Here are 10 point defects in crystals that contain silicon with their outward shift of the neighbours and maximum shift of a host atom. The values were calculated with PBEsol, using VASP.

```
crystal	crystal structure	defect	mean outward shift of neighbours (Å)	max. shift of a host atom (Å)
HfSiSn2O8	Cmm2	O vacancy (site 4 of 4), cell of 23 atoms	0.300	0.6
Ti2Pt2SiGe	R3m	Ti vacancy (site 1 of 2), cell of 23 atoms	0.013	0.0
TiSiO4	F-43m	O vacancy, cell of 23 atoms	-0.225	0.3
Si3N4	P6_3/m	N vacancy (site 2 of 2), cell of 41 atoms	-0.095	0.2
SiGe2SnO8	P2	O vacancy (next to 2 Ge and 1 Sn), cell of 23 atoms	-0.050	0.2
Al8Si3C3	C2/m	Si vacancy (8-fold site), cell of 27 atoms	-0.226	0.5
Si5C3	P-43m	C vacancy, cell of 31 atoms	0.052	0.4
HfSiC2	P6_3mc	Hf vacancy, cell of 31 atoms	0.048	0.1
Si7Sn	R3	Si vacancy (next to 3 Si), cell of 31 atoms	0.031	1.3
SiGe5N8	Pm	N vacancy (site 3 of 8), cell of 27 atoms	-0.118	0.2
```

The outward shift of the neighbours does not follow the maximum shift of a host atom in any obvious way in this set. The maximum shift of a host atom is largest for the Si vacancy in Si7Sn (1.3 Å) and smallest for the Ti vacancy in Ti2Pt2SiGe (0.0 Å). Averaged over the 3 crystals that contain tin, the maximum shift of a host atom is 0.7 Å. For the remaining crystals the mean is 0.2 Å.